**The Poisson's ratio, density and transverse speed of sound of crystals of four elements**

We calculate the Poisson's ratio, density and transverse speed of sound of 9 crystals of four elements with PET-MAD-S 1.6, using UPET, and collect the values in the table below.

| crystal | structure | Poisson's ratio | density (g/cm³) | transverse speed of sound (km/s) |
|---|---|---|---|---|
| Cu2WSnO6 | R-3 | 0.321 | 7.973 | 3.20 |
| Ga4SbAs2P | R3m | 0.237 | 5.115 | 2.78 |
| AlInSbP | Pmm2 | 0.292 | 4.491 | 2.49 |
| Na5LiBr2Cl4 | C2 | 0.262 | 2.593 | 2.39 |
| CdCu2SiSe4 | Aem2 | 0.348 | 5.299 | 1.90 |
| Sc2AlIn3N6 | P31m | 0.326 | 5.303 | 3.32 |
| W2MoSi5Ge | I4mm | 0.162 | 9.185 | 4.28 |
| ZnCu2GeS4 | Aem2 | 0.313 | 4.396 | 2.71 |
| TiRu2WO8 | P2/m | 0.314 | 7.250 | 3.60 |

The density and the transverse speed of sound largely go together: a higher density usually comes with a higher transverse speed of sound. Compared with ZnCu2GeS4, CdCu2SiSe4 has a higher density, 5.299 g/cm³ against 4.396 g/cm³, but a transverse speed of sound that is lower, 1.90 km/s against 2.71 km/s.

Although CdCu2SiSe4 and Sc2AlIn3N6 share almost the same density (5.299 g/cm³ and 5.303 g/cm³), their transverse speed of sound is clearly different, 1.90 km/s and 3.32 km/s. For the crystals that contain tungsten, 3 in number, the mean transverse speed of sound is 3.69 km/s, while the remaining crystals average 2.60 km/s. The transverse speed of sound is highest for W2MoSi5Ge, at 4.28 km/s, and lowest for CdCu2SiSe4, at 1.90 km/s.